Using Quantum ESPRESSO at the PBE level, we have calculated the band gaps of 18 crystals that contain oxygen. The results are collected in the table below. The calculations employ structures relaxed in advance with LDA. The mean atomic mass listed in the table is obtained from the composition alone and not from the calculations.

```
crystal,structure,mean atomic mass (u),band gap (eV)
BPO4,P3_121,18,7.502
SiO2,P4_12_12,20,5.770
ZnAl2O4,spinel,26,4.286
TiO2,Fd-3m,27,3.435
Sc2O3,R-3c,28,4.335
Zr2TiO6,Immm,36,1.876
Sr2TiMnO6,Fm-3m,37,0.866
AlInO3,C2/m,38,2.363
ZrHfSiGeO8,I-4m2,42,5.087
CaTi2PbO6,I-42m,44,1.881
La2MnAlO6,P4/mmm,46,0.000
HfTiO4,Pmc2_1,48,2.924
BaSrZr2O6,Amm2,50,3.377
HfGeO4,Cmmm,53,1.873
In2O3,R-3c,56,1.421
HfTi2Pb3O9,Cmmm,69,2.094
CuPbO2,P4/mmm,76,0.000
CuBiSeO,P4/nmm,92,0.387
```

The mean atomic mass and the band gap broadly move in opposite directions: where the former is higher, the latter is usually smaller. One exception is BaSrZr2O6 relative to Sr2TiMnO6. The mean atomic mass is 50 u for BaSrZr2O6 and 37 u for Sr2TiMnO6, but the band gap of BaSrZr2O6, 3.377 eV, is larger than the 0.866 eV of Sr2TiMnO6.